Distance to the site's neighbours, density of states near the Fermi level and change in volume per atom for a set of sodium-doped crystals

In this example we computed the distance to the site's neighbours, density of states near the Fermi level and change in volume per atom of 10 sodium-doped crystals. Every calculation used PBEsol and was run in VASP 6.6.1.

```
crystal    crystal structure                      defect  mean distance to neighbours (Å)  DOS within 0.4 eV of the Fermi level (states/eV per atom)  change in volume (%)
IrO2                P4_2/mnm  Na-doped, cell of 24 atoms                           2.1187                                                        0.5                 1.686
TaWMoN3                 P3m1  Na-doped, cell of 24 atoms                           2.2881                                                        0.3                -0.227
Hf2TaNbN4              P-6m2  Na-doped, cell of 32 atoms                           2.2929                                                        0.3                -0.239
HfTi3C3N                 R3m  Na-doped, cell of 32 atoms                           2.3018                                                        0.2                -0.251
Zr3NbC4                 R-3m  Na-doped, cell of 32 atoms                           2.4206                                                        0.3                 0.488
CaCuO2                P4/mmm  Na-doped, cell of 32 atoms                           2.5506                                                        0.2                -0.487
Ba2ZrTaO6             P4/mmm  Na-doped, cell of 30 atoms                           2.9322                                                        0.2                -1.119
Zr2V3Fe                 R-3m  Na-doped, cell of 24 atoms                           3.0273                                                        1.1                 0.018
NbW2             cubic Laves  Na-doped, cell of 24 atoms                           3.1200                                                        0.7                 0.407
CaHgGeSb2              P-6m2  Na-doped, cell of 30 atoms                           3.5727                                                        0.5                 0.517
```

The change in volume per atom was largest for Na-doped IrO2 at 1.686 % and smallest for Na-doped Ba2ZrTaO6 at -1.119 %. The change in volume per atom and the density of states near the Fermi level tended to move together. Crystals whose change in volume per atom was larger mostly had a density of states near the Fermi level that was higher. The trend did not hold for every pair. Na-doped IrO2 had the larger change in volume per atom (1.686 % against 0.018 %), yet its density of states near the Fermi level (0.5 states/eV per atom) was lower than that of Na-doped Zr2V3Fe (1.1 states/eV per atom).